This table lists the change in volume per atom and distance to the site's neighbours of 13 point defects in crystals that contain zirconium, calculated with PET-OMat-S+D3(BJ) in UPET.

```
crystal	crystal structure	defect	change in volume (%)	mean distance to neighbours (Å)
ZrGeTe	P4/nmm	P-doped, cell of 24 atoms	-2.2	3.13
ZrHf4Se10	P-3m1	10% Sb	0.3	3.02
Zr2Hf3Se10	P-3m1	Sb-doped, cell of 45 atoms	0.1	2.89
ZrPtS4	P3m1	Bi-doped, cell of 24 atoms	0.6	2.70
ZrHfSe2S2	P-3m1	As-doped, cell of 24 atoms	-0.2	2.69
ZrHf3S8	C2/m	6.25% As	0.3	2.69
ZrHfTeSeS2	Pm	Cl-doped, cell of 24 atoms	-0.2	2.68
ZrHf2Se2S4	C2/m	25% As	-0.8	2.67
ZrHfTiS6	P3m1	P-doped, cell of 36 atoms	-0.3	2.57
ZrTiO4	I-4m2	In-doped, cell of 30 atoms	3.1	2.15
ZrHfO4	Pmn2_1	Ti-doped, cell of 24 atoms	-2.4	2.00
ZrO2	P4_2/nmc	Rh-doped, cell of 48 atoms	0.4	2.00
ZrHfSi2O8	I-4	Ga-doped, cell of 24 atoms	2.9	1.85
```

Among these, P-doped ZrGeTe has the largest distance to the site's neighbours (3.13 Å) and Ga-doped ZrHfSi2O8 has the smallest distance to the site's neighbours (1.85 Å). In this table, the distance to the site's neighbours and the change in volume per atom don't seem to be related in any clear way. The 4 crystals that contain oxygen have a mean distance to the site's neighbours of 2.00 Å, the others one of 2.78 Å.